Crystals that contain fluorine: mean nearest-neighbour distance and band gap

Please find below the mean nearest-neighbour distance and band gap of 8 crystals that contain fluorine, which I calculated with rev-vdW-DF2 in CP2K 2026.2. The column for mean atomic mass requires no calculation, since it follows from the formula.

| crystal | mean nearest-neighbour distance (Å) | band gap (eV) | mean atomic mass (u) |
|---|---|---|---|
| Li2HfF6 (P-31m) | 2.010 | 7.80 | 34.0 |
| Tl2SiF6 (Fm-3m) | 2.013 | 4.82 | 61.2 |
| LiIn2CuF8 (C2/m) | 2.085 | 0.00 | 37.7 |
| CsRbNaScF6 (F-43m) | 2.281 | 6.96 | 40.0 |
| CaF2 (fluorite) | 2.374 | 7.03 | 26.0 |
| TaSbAs2F2 (P-6m2) | 2.619 | 0.00 | 81.8 |
| BaYSe2F (P4/mmm) | 2.703 | 1.46 | 80.6 |
| SrIF (P4/nmm) | 2.820 | 4.24 | 77.8 |

There is a general tendency for the mean atomic mass to be lower where the band gap is larger. This does not hold for SrIF and LiIn2CuF8. The band gap of SrIF is larger, at 4.24 eV against 0.00 eV, but its mean atomic mass is higher, at 77.8 u against 37.7 u.